**Notes on crystals that contain beryllium: band gaps**

The table below covers 12 crystals that contain beryllium. Its columns give the band gaps. None of these values was measured. They come from LDA (VWN) calculations in FLEUR MaX-R8.1. The crystal structures were relaxed beforehand with a different method, PBEsol. The mean atomic mass is listed for comparison. It is worked out from the formula alone.

\begin{tabular}{lrrr}
\hline
crystal & structure & mean atomic mass (u) & band gap (eV) \\
\hline
MgZn2BeS4 & R3m & 36.54 & 2.56 \\
BeCo & CsCl type & 33.97 & 0.00 \\
Be2Ge & antifluorite & 30.22 & 0.00 \\
Be2C & antifluorite & 10.01 & 1.19 \\
K2Be2SbAs & P-6m2 & 48.82 & 0.47 \\
LiBeCuIr & F-43m & 67.93 & 0.00 \\
ZrBeSi & P6\_3/mmc & 42.77 & 0.00 \\
VBe12 & I4/mmm & 12.24 & 0.00 \\
BeCd2S3 & P3m1 & 55.00 & 1.38 \\
Zn2BeCd3S6 & P3m1 & 55.78 & 1.28 \\
Na2Be2SbAs & P-6m2 & 43.45 & 0.69 \\
MgBeSe2 & R-3m & 47.81 & 0.89 \\
\hline
\end{tabular}

Knowing the band gap of a crystal in this table does not tell you much about its mean atomic mass. The 3 crystals that contain sulfur have a mean band gap of 1.74 eV. For the others the mean is 0.36 eV. Band gaps from LDA (VWN) are usually smaller than measured ones. A calculated crystal is not always a real one. Calculations of this kind do not show whether all of these can be made, and some exist only on paper.